For 8 point defects in crystals that contain sulfur, the table gives the distance to the site's neighbours and change in volume per atom as calculated with r2SCAN in VASP.

```
crystal   crystal structure                      defect  mean distance to neighbours (Å)  change in volume (%)
HgS             zinc blende  Cl-doped, cell of 32 atoms                           2.9084                  1.93
Sn4Se3S5                R3m                    12.5% Sb                           2.6971                  0.34
AlInS3                  R3c  Sn-doped, cell of 30 atoms                           2.6787                  0.67
VAg3Se3S                R3m  Cl-doped, cell of 32 atoms                           2.7014                  2.15
CdS               rock salt                      25% Sb                           2.7659                  4.01
Hf2TeS3                Ima2  Al-doped, cell of 24 atoms                           2.4366                 -2.26
Y2CS                   R-3m   N-doped, cell of 28 atoms                           2.5239                 -1.20
MgCd5S6                P3m1  As-doped, cell of 36 atoms                           2.5903                  0.60
```

Where the change in volume per atom is larger, the distance to the site's neighbours tends to be larger too. Compare Sn-doped AlInS3 and Sn4Se3S5 with 12.5% Sb. The change in volume per atom of Sn-doped AlInS3 is larger, 0.67 % against 0.34 %, but its distance to the site's neighbours is smaller: 2.6787 Å against 2.6971 Å.